Crystals that contain ruthenium: volume per atom, minimum optical phonon frequency and elastic constant C11

We calculated the volume per atom, minimum optical phonon frequency and elastic constant C11 of 10 crystals that contain ruthenium. The method was PET-OMat-S. The calculations ran in UPET.

```
crystal     structure  volume per atom (Å³)  min. optical phonon at Γ (cm⁻¹)  C11 (GPa)
VRu4Ge            P-6                 14.54                             43.9     257.87
Fe3RuSi4           R3                 11.62                            182.3     367.22
TaCo2Ru        P4/mmm                 12.98                            134.3     335.98
Ce2FeRuSi2      P-4m2                 19.13                             88.6     158.56
CoNiRu           P3m1                 12.03                            115.6     390.76
NiRu3Si4           R3                 12.74                            117.9     342.90
PdRu4           P-3m1                 14.06                             41.5     472.23
Ta2CuRu        P4/mmm                 15.53                             39.3     227.83
Al2Ru          I4/mmm                 14.01                            238.1     277.44
NbAlAgRu        I-4m2                 16.10                             81.9     171.14
```

PdRu4 has the highest elastic constant C11, with 472.23 GPa. Ce2FeRuSi2 has the lowest, with 158.56 GPa. Compare the elastic constant C11 with the volume per atom. Where the elastic constant C11 is higher, the volume per atom tends to be smaller. Compare PdRu4 with NiRu3Si4. PdRu4 has an elastic constant C11 of 472.23 GPa, NiRu3Si4 one of 342.90 GPa. Still, PdRu4 has a larger volume per atom, with 14.06 Å³ against 12.74 Å³.